Calculated lattice parameter a and density of crystals of space group P3m1 that contain nitrogen

Calculations with rev-vdW-DF2 in CP2K provided the lattice parameter a and density of 9 crystals of space group P3m1 that contain nitrogen, which are listed in the table below.

```json
[
  {"crystal": "Al2In2AsN3", "a (Å)": 3.5447, "density (g/cm³)": 5.114},
  {"crystal": "InAlN2", "a (Å)": 3.3336, "density (g/cm³)": 5.314},
  {"crystal": "B2SbN", "a (Å)": 3.2525, "density (g/cm³)": 5.283},
  {"crystal": "AlBPN", "a (Å)": 3.0638, "density (g/cm³)": 2.772},
  {"crystal": "B2AsN", "a (Å)": 3.0146, "density (g/cm³)": 4.637},
  {"crystal": "HfWCN", "a (Å)": 2.9987, "density (g/cm³)": 14.854},
  {"crystal": "InBPN", "a (Å)": 2.9439, "density (g/cm³)": 5.066},
  {"crystal": "B2PN", "a (Å)": 2.8952, "density (g/cm³)": 3.132},
  {"crystal": "Ga3B3AsN5", "a (Å)": 2.8291, "density (g/cm³)": 5.191}
]
```

Among these crystals, Al2In2AsN3 has the largest lattice parameter a, at 3.5447 Å, and Ga3B3AsN5 the smallest, at 2.8291 Å. The density and the lattice parameter a show no clear relation in this table.

Although the density of Al2In2AsN3 (5.114 g/cm³) is close to that of Ga3B3AsN5 (5.191 g/cm³), their lattice parameter a differs clearly: 3.5447 Å against 2.8291 Å. The 3 crystals that contain aluminium have a mean lattice parameter a of 3.3140 Å, while the others average 2.9890 Å.